This table covers 7 films with (0001) faces. It shows electron affinity and band gap. These were computed with r2SCAN, using VASP. These calculations start from structures relaxed with LDA.

| crystal | crystal structure | film | electron affinity (eV) | band gap (eV) |
|---|---|---|---|---|
| GeS2(0001) | P3_221 | 9.2 Å | 5.252 | 1.638 |
| Si15Sb2N18(0001) | – | 7 Å, Sb at the surface | 3.626 | 1.802 |
| MgSnO3(0001) | R-3 | 18.6 Å | 2.566 | 3.745 |
| K3P(0001) | P6_3/mmc | 19.4 Å | 1.408 | 0.627 |
| Gd2O3(0001) | P-3m1 | 17.3 Å | 1.758 | 4.300 |
| GeO2(0001) | P3_121 | 11.2 Å | 4.863 | 3.804 |
| Si3N4(0001) | – | 7 Å, N at the surface | 3.610 | 2.320 |

Knowing the band gap of a crystal here does not help to guess its electron affinity. GeS2(0001) has the largest electron affinity, at 5.252 eV. K3P(0001) has the smallest, at 1.408 eV. The band gap of MgSnO3(0001) is 3.745 eV. For GeO2(0001), it is 3.804 eV, nearly the same. But the electron affinity values are 2.566 eV and 4.863 eV.